# Distance to the site's neighbours and substitution energy across a set of phosphorus-doped crystals

The table below lists the distance to the site's neighbours and substitution energy of 13 phosphorus-doped crystals, which I calculated with r2SCAN in the unnamed plane-wave code.

```json
[
  {"crystal": "Zn6Se5S", "crystal structure": "P3m1", "defect": "P-doped, cell of 48 atoms", "mean distance to neighbours (Å)": 2.325, "substitution energy (eV)": 2.439},
  {"crystal": "Nb4WCN4", "crystal structure": "P3m1", "defect": "P-doped, cell of 40 atoms", "mean distance to neighbours (Å)": 2.344, "substitution energy (eV)": 0.864},
  {"crystal": "ZnCu2GeS4", "crystal structure": "Pmn2_1", "defect": "P-doped, cell of 32 atoms", "mean distance to neighbours (Å)": 2.253, "substitution energy (eV)": 1.273},
  {"crystal": "MgZnSe2", "crystal structure": "R-3m", "defect": "P-doped, cell of 52 atoms", "mean distance to neighbours (Å)": 2.572, "substitution energy (eV)": 2.347},
  {"crystal": "RuO3", "crystal structure": "P6_322", "defect": "P-doped, cell of 24 atoms", "mean distance to neighbours (Å)": 1.588, "substitution energy (eV)": -2.958},
  {"crystal": "AlGa7N8", "crystal structure": "Cm", "defect": "P-doped, cell of 48 atoms", "mean distance to neighbours (Å)": 2.210, "substitution energy (eV)": 2.416},
  {"crystal": "ZnCu2GeSe4", "crystal structure": "I-42m", "defect": "P-doped, cell of 32 atoms", "mean distance to neighbours (Å)": 2.265, "substitution energy (eV)": 0.724},
  {"crystal": "Ga2SbAs", "crystal structure": "R3m", "defect": "P-doped, cell of 28 atoms", "mean distance to neighbours (Å)": 2.434, "substitution energy (eV)": 0.067},
  {"crystal": "LaRh3B", "crystal structure": "Pm-3m", "defect": "P-doped, cell of 40 atoms", "mean distance to neighbours (Å)": 2.237, "substitution energy (eV)": -0.766},
  {"crystal": "WN", "crystal structure": "wurtzite", "defect": "P-doped, cell of 36 atoms", "mean distance to neighbours (Å)": 2.509, "substitution energy (eV)": -0.224},
  {"crystal": "TiTeS", "crystal structure": "–", "defect": "P-doped, sheet, cell of 36 atoms", "mean distance to neighbours (Å)": 2.389, "substitution energy (eV)": 1.661},
  {"crystal": "Cu2ZnSnS4", "crystal structure": "I-42m", "defect": "P-doped, cell of 32 atoms", "mean distance to neighbours (Å)": 2.265, "substitution energy (eV)": 1.955},
  {"crystal": "Mo3B2", "crystal structure": "P4/mbm", "defect": "P-doped, cell of 30 atoms", "mean distance to neighbours (Å)": 2.112, "substitution energy (eV)": 0.898}
]
```

Of all the crystals in the table, P-doped MgZnSe2 came out with the largest distance to the site's neighbours, 2.572 Å, while P-doped RuO3 came out with the smallest distance to the site's neighbours, 1.588 Å. In this table the distance to the site's neighbours and the substitution energy showed no clear relation. The defects were neutral, and their energies were for atoms exchanged with the pure elements.